What follows is a table of 7 crystals of space group P-42m. The lattice parameter a and formation energy in it were calculated at the PBE+D3(BJ) level with SIESTA 5.4.2.

| crystal | a (Å) | formation energy (eV/atom) |
|---|---|---|
| Ga4SbAsP2 | 5.713 | -0.260 |
| In4SbAsP2 | 6.141 | -0.125 |
| AlIn7P8 | 5.867 | -0.235 |
| CaZn6CdS8 | 5.575 | -0.964 |
| AlIn7N8 | 4.962 | -0.262 |
| MgZn6CdS8 | 5.508 | -0.922 |
| AlIn7As8 | 6.087 | -0.227 |

The largest lattice parameter a in the table belongs to In4SbAsP2 (6.141 Å). The smallest belongs to AlIn7N8 (4.962 Å). Formation energy and lattice parameter a broadly move in the same direction in this set: a higher formation energy tends to come with a larger lattice parameter a. For AlIn7N8 and CaZn6CdS8, the formation energy is -0.262 eV/atom and -0.964 eV/atom, and the lattice parameter a is 4.962 Å and 5.575 Å. Here the crystal with the higher formation energy has the smaller lattice parameter a, against the tendency. A clean example is AlIn7N8 4.962 Å, AlIn7P8 5.867 Å, AlIn7As8 6.087 Å: one element runs down its group and the lattice parameter a increases steadily.